The values in the following table are the effective hole mass and volume per atom of 11 crystals that contain zinc. I obtained them from r2SCAN+D3(BJ)-ATM calculations carried out in the unnamed code. Of the quantities listed, only the mean atomic mass is not a calculated value, because it is given by the formula. These calculations say nothing about whether each crystal can be made. Some of them exist only on paper.

| crystal | structure | hole mass (mₑ) | volume per atom (Å³) | mean atomic mass (u) |
|---|---|---|---|---|
| Zn3Ga3SbAs2S3 | Cm | 0.185 | 22.0 | 64.42 |
| Zn3Al3SbAs2Se3 | Cm | 0.269 | 23.6 | 65.47 |
| Zn8Te2Se3S3 | P3m1 | 0.340 | 22.6 | 69.46 |
| MgZnSiGeP4 | I-4 | 0.342 | 20.2 | 39.29 |
| Mg2Zn2CdTe5 | Imm2 | 0.383 | 31.5 | 92.98 |
| Mg2Zn2CdSe5 | Imm2 | 0.478 | 25.0 | 68.66 |
| MgZn4S3O2 | Imm2 | 0.547 | 16.1 | 41.40 |
| MgZn2Cd3O6 | P31m | 0.553 | 13.8 | 49.02 |
| MgZn3Cd2O6 | Cm | 0.679 | 13.1 | 45.10 |
| ZnSn3O4 | P-1 | 0.961 | 17.1 | 60.69 |
| CaZnC2O6 | R-3 | 2.259 | 10.6 | 22.55 |

No crystal here exceeds the effective hole mass of CaZnC2O6, which is 2.259 mₑ, and none falls below that of Zn3Ga3SbAs2S3, which is 0.185 mₑ. A larger effective hole mass mostly goes with a smaller volume per atom in this table. Compare Mg2Zn2CdTe5 and Zn3Ga3SbAs2S3. Although the effective hole mass of Mg2Zn2CdTe5 (0.383 mₑ) is larger than that of Zn3Ga3SbAs2S3 (0.185 mₑ), the volume per atom of Mg2Zn2CdTe5 (31.5 Å³) is larger than that of Zn3Ga3SbAs2S3 (22.0 Å³). Another case that does not fit is Mg2Zn2CdSe5 compared with Zn8Te2Se3S3. With 0.478 mₑ against 0.340 mₑ, Mg2Zn2CdSe5 has the larger effective hole mass, and still its volume per atom of 25.0 Å³ is larger than the 22.6 Å³ I obtain for Zn8Te2Se3S3. Among the crystals that contain oxygen, 5 in all, the effective hole mass averages 1.000 mₑ. The remaining crystals average 0.333 mₑ.